### Crystals of space group P4/mmm that contain phosphorus: density and mean nearest-neighbour distance

For 12 crystals of space group P4/mmm that contain phosphorus, the density and mean nearest-neighbour distance were calculated with PET-OMat-S using UPET, and the results are collected in the following table. The column for mean atomic mass comes from the chemical formula alone and not from the calculations.

| crystal | mean atomic mass (u) | density (g/cm³) | mean nearest-neighbour distance (Å) |
|---|---|---|---|
| YPbPS | 89.8 | 6.05 | 2.91 |
| Mg2CdPI3 | 81.8 | 4.69 | 2.90 |
| NaP | 27.0 | 2.55 | 2.81 |
| Ga2SbP | 73.0 | 5.77 | 2.76 |
| MgVPI | 58.3 | 4.50 | 2.73 |
| Mg4PbSb2P2 | 67.8 | 4.08 | 2.71 |
| CaMgHf2P4 | 68.2 | 5.83 | 2.68 |
| MgPd5P | 83.9 | 9.03 | 2.53 |
| LiCu4Bi2P | 88.8 | 6.76 | 2.49 |
| MgCuPCl | 38.6 | 3.63 | 2.44 |
| GaNi5P | 56.3 | 8.08 | 2.32 |
| TaNbP8 | 52.2 | 5.09 | 2.32 |

A higher density usually goes together with a higher mean atomic mass in this table. The comparison of GaNi5P with Mg2CdPI3 runs against this pattern. Although GaNi5P has a higher density (8.08 g/cm³ versus 4.69 g/cm³), its mean atomic mass of 56.3 u is lower than that of Mg2CdPI3 (81.8 u). Despite its heavier atoms, Mg2CdPI3 has the lower density. Each atom of Mg2CdPI3 takes up 28.9 Å³, while each atom of GaNi5P takes up 11.6 Å³, and this difference accounts for the result. Among the crystals in the table, MgPd5P has the highest density, at 9.03 g/cm³, and NaP the lowest, at 2.55 g/cm³.